## Volume per atom, lattice parameter c, band gap and formation energy across a set of crystals of space group P2_1 that contain oxygen

Here are the volume per atom, lattice parameter c, band gap and formation energy I got for 10 crystals of space group P2_1 that contain oxygen. All values were calculated in CP2K with PBE.

\begin{tabular}{lrrrr}
\hline
crystal & volume per atom (Å³) & c (Å) & band gap (eV) & formation energy (eV/atom) \\
\hline
HfSiO4 & 23.126 & 5.8158 & 4.982 & -3.0626 \\
ZrHfO4 & 11.740 & 5.3301 & 3.676 & -3.5287 \\
ZrTiO4 & 11.028 & 5.2162 & 2.569 & -3.1797 \\
LuTaO4 & 11.782 & 5.3736 & 3.313 & -3.2124 \\
Zr2TeSO2 & 17.482 & 5.9771 & 1.635 & -2.2280 \\
SiAsPO7 & 10.445 & 6.5346 & 2.652 & -1.6931 \\
SiPbO4 & 16.538 & 8.2030 & 0.939 & -1.6245 \\
TiSiO4 & 18.489 & 7.5912 & 3.590 & -2.8110 \\
YTaO4 & 12.063 & 5.4075 & 3.230 & -3.2424 \\
HfTiO4 & 10.756 & 5.1819 & 2.540 & -3.2848 \\
\hline
\end{tabular}

There was a general tendency for a higher formation energy to go with a larger lattice parameter c. One exception was ZrTiO4: its formation energy was higher than that of YTaO4 (-3.1797 eV/atom against -3.2424 eV/atom), yet its lattice parameter c was smaller (5.2162 Å against 5.4075 Å). The 4 crystals that contain silicon had a mean lattice parameter c of 7.0362 Å, against 5.4144 Å for the rest. Band gaps calculated with PBE are usually smaller than measured ones.